## Formation energies across crystals of four elements

This brief covers 15 crystals of four elements. The formation energies in the table come from my RPA@r2SCAN calculations in VASP. All calculations start from structures relaxed with r2SCAN. Unlike the other columns, the mean atomic mass follows from the formula alone. These calculations do not show whether every one of these crystals can be made, and some exist only on paper.

```
crystal     structure  formation energy (eV/atom)  mean atomic mass (u)
La2MgGeO6         R-3                     -3.1279                 47.07
Ba2TiSnO6       Fm-3m                     -2.9520                 53.72
K2TaNbO6        Fm-3m                     -2.7814                 44.80
Sr2SiGeO6       Fm-3m                     -2.7799                 37.19
TaNbH2O6           R3                     -1.9995                 37.19
AlCdNO         Pmc2_1                     -1.4803                 42.35
CaAlSbS           R3m                     -1.1988                 55.22
TiTaCN           Pmm2                     -0.7220                 63.71
TiTaNb2C2        P3m1                     -0.6087                 73.11
TiNiSiGe       Pmn2_1                     -0.3333                 51.82
GaBAsP           Pmm2                     -0.1873                 46.61
TaWSiC            R3m                     -0.1218                101.22
CoNi2W2Si4       P3m1                      0.0874                 72.93
CoPt2W2Si4       P3m1                      0.1046                103.23
AuCSN             R3m                      0.5268                 63.76
```

Crystals with a higher formation energy mostly have a higher mean atomic mass as well, though not in every case. TaNbH2O6 and La2MgGeO6 do not fit the tendency. With -1.9995 eV/atom against -3.1279 eV/atom, TaNbH2O6 has the higher formation energy, while its mean atomic mass of 37.19 u is lower than the 47.07 u of La2MgGeO6. AlCdNO compared with Ba2TiSnO6 is a further case. Its formation energy is higher (-1.4803 eV/atom vs. -2.9520 eV/atom), and its mean atomic mass is nevertheless lower (42.35 u vs. 53.72 u).